## Table: lattice parameter a and density of crystals of space group Fm-3m that contain oxygen

The table below lists the lattice parameter a and density of 10 crystals of space group Fm-3m that contain oxygen, calculated with PET-OMat-S in UPET 0.3.1. Unlike the other columns, the mean atomic mass was not calculated. It is fixed by the formula of each crystal.

| crystal | a (Å) | mean atomic mass (u) | density (g/cm³) |
|---|---|---|---|
| Ba2ZnReO6 | 8.210 | 62.22 | 7.5 |
| Ba2CuWO6 | 8.216 | 61.80 | 7.4 |
| Ba2FePbO6 | 8.378 | 63.37 | 7.2 |
| RbLiTa2O6 | 8.031 | 55.03 | 7.1 |
| Pr2TiCdO6 | 8.162 | 53.81 | 6.6 |
| Sr2MgIrO6 | 7.971 | 48.78 | 6.4 |
| SrFeRu2O6 | 7.848 | 44.16 | 6.1 |
| Sr2InPO6 | 7.791 | 41.70 | 5.9 |
| CaRu2GeO6 | 7.825 | 41.08 | 5.7 |
| NaLaZr2O6 | 8.283 | 44.03 | 5.1 |

As the lattice parameter a becomes larger, the mean atomic mass mostly becomes higher too, with some exceptions. Compare NaLaZr2O6 with RbLiTa2O6: NaLaZr2O6 has the larger lattice parameter a (8.283 Å against 8.031 Å) but the lower mean atomic mass (44.03 u against 55.03 u). At the top of the range for lattice parameter a is Ba2FePbO6, with 8.378 Å. At the bottom is Sr2InPO6, with 7.791 Å. For the 3 crystals that contain strontium, the mean lattice parameter a comes to 7.870 Å. For all other crystals it is 8.158 Å.